Computed distance to the site's neighbours, density of states near the Fermi level and change in volume per atom of selected point defects in crystals that contain tungsten

The distance to the site's neighbours, density of states near the Fermi level and change in volume per atom of 6 point defects in crystals that contain tungsten were obtained from PBEsol calculations performed with the unnamed code and are collected in the table.

| crystal | crystal structure | defect | mean distance to neighbours (Å) | DOS within 0.4 eV of the Fermi level (states/eV per atom) | change in volume (%) |
|---|---|---|---|---|---|
| WSi2 | I4/mmm | Mo-doped, cell of 27 atoms | 2.6442 | 0.4 | 1.84 |
| Ta2NbW5 | P2/m | 25% Hf | 2.7972 | 0.6 | 0.81 |
| W | bcc | Zr-doped, cell of 32 atoms | 2.7766 | 0.5 | 0.75 |
| WMoSi2Ge2 | Amm2 | Mn-doped, cell of 36 atoms | 2.6155 | 0.2 | -0.87 |
| WP2 | Cmc2_1 | 4.17% C | 1.8831 | 0.2 | -1.55 |
| WMo | CsCl type | 6.25% Pb | 2.8275 | 0.5 | 1.41 |

Crystals with a larger distance to the site's neighbours tend to have a higher density of states near the Fermi level as well. Not every pair fits. For WMo with 6.25% Pb the distance to the site's neighbours is 2.8275 Å and the density of states near the Fermi level is 0.5 states/eV per atom. For Ta2NbW5 with 25% Hf they are 2.7972 Å and 0.6 states/eV per atom. The density of states near the Fermi level of WMo with 6.25% Pb is lower, although its distance to the site's neighbours is larger. Although Mo-doped WSi2 and Mn-doped WMoSi2Ge2 have almost equal distances to the site's neighbours (2.6442 Å and 2.6155 Å), a clear difference in the density of states near the Fermi level is found, with 0.4 states/eV per atom against 0.2 states/eV per atom.